This section collects formation energy, net spin moment per atom and density of states near the Fermi level for 6 crystals that contain potassium. All values are my own PBEsol results from SIESTA 5.4.2.

\begin{tabular}{lrrrr}
\hline
crystal & structure & formation energy (eV/atom) & net moment per atom (μB) & DOS within 0.2 eV of the Fermi level (states/eV per atom) \\
\hline
KVSeO & Pmm2 & -1.35 & 0.5 & 0.43 \\
K2LiMnF6 & Fm-3m & -2.90 & 0.4 & 0.44 \\
K2LiFeH6 & P4/mmm & -0.12 & 0.2 & 0.53 \\
K2RhF6 & P-3m1 & -2.33 & 0.1 & 0.78 \\
RbKRhF6 & F-43m & -2.37 & 0.1 & 0.80 \\
KNaVF6 & F-43m & -3.05 & 0.1 & 0.82 \\
\hline
\end{tabular}

Crystals with a larger net spin moment per atom mostly have a lower density of states near the Fermi level. Of all entries, KNaVF6 shows the highest density of states near the Fermi level (0.82 states/eV per atom) and KVSeO the lowest (0.43 states/eV per atom).